# Calculated substitution energy and distance to the site's neighbours of gallium-doped crystals that contain aluminium

This entry records calculated substitution energy and distance to the site's neighbours for 9 gallium-doped crystals that contain aluminium. All values were obtained with PET-OMat-S as implemented in UPET 0.3.1.

| crystal | crystal structure | defect | substitution energy (eV) | mean distance to neighbours (Å) |
|---|---|---|---|---|
| ZnAl2 | P-3m1 | Ga-doped, −3% biaxial strain in the (0001) plane, cell of 27 atoms | 0.2 | 2.8273 |
| AlAgTe2 | I-42d | Ga-doped, cell of 32 atoms | 0.3 | 2.6792 |
| RbKAl2F8 | Cmmm | Ga-doped, cell of 24 atoms | 3.8 | 1.9143 |
| Al5Cd2 | I4/mmm | Ga-doped, cell of 35 atoms | -0.1 | 3.0086 |
| HfAl3 | I4/mmm | Ga-doped, cell of 32 atoms | 0.0 | 2.9013 |
| TiTaAl4 | Amm2 | Ga-doped, cell of 36 atoms | 0.1 | 2.8507 |
| Al7Cu | P2/m | Ga-doped, cell of 32 atoms | 0.1 | 2.8592 |
| Al2Fe3Si3 | P-1 | Ga-doped, cell of 32 atoms | 0.8 | 2.5857 |
| AlNi | CsCl type | Ga-doped, cell of 32 atoms | 0.6 | 2.5063 |

Ga-doped RbKAl2F8 shows the highest substitution energy, 3.8 eV, whereas Ga-doped Al5Cd2 shows the lowest, -0.1 eV. On the whole, the distance to the site's neighbours is smaller where the substitution energy is higher, though the tendency is not strict. Ga-doped Al2Fe3Si3 and Ga-doped AlNi run against this tendency. Ga-doped Al2Fe3Si3 has the higher substitution energy of the two (0.8 eV against 0.6 eV), yet its distance to the site's neighbours is larger (2.5857 Å against 2.5063 Å).

The energies listed are those of neutral defects, referenced to atoms exchanged with the pure elements.